# Results for sheets that contain germanium: interlayer binding energy, layer spacing and minimum direct gap

The table lists the interlayer binding energy, layer spacing and minimum direct gap of 6 sheets that contain germanium, calculated with rev-vdW-DF2 in VASP.

\begin{tabular}{lrrrr}
\hline
crystal & form & binding energy of the two layers (J/m²) & layer spacing (Å) & minimum direct gap (eV) \\
\hline
GeIBr & turned 180°, I over Ge & 0.208 & 6.6320 & 2.214 \\
GeSe & parallel, Ge over Se & 0.157 & 5.3446 & 1.840 \\
GeC & parallel, C over C & 0.173 & 4.1560 & 1.359 \\
Ge2Sb2S5 & turned 180°, S over S & 0.182 & 16.4012 & 0.701 \\
GeBi2Te4 & parallel, Te over a deeper Te & 0.335 & 14.0464 & 0.625 \\
Ge2BiSbSe5 & parallel, Se over Sb & 0.287 & 16.4694 & 0.409 \\
\hline
\end{tabular}

The largest and smallest values of layer spacing are found for Ge2BiSbSe5 (16.4694 Å) and GeC (4.1560 Å) respectively. As a rule, the minimum direct gap falls as the layer spacing rises, although individual crystals deviate. One exception is GeIBr compared with GeC. Its layer spacing of 6.6320 Å exceeds the 4.1560 Å of GeC, while its minimum direct gap of 2.214 eV is larger than the 1.359 eV of GeC.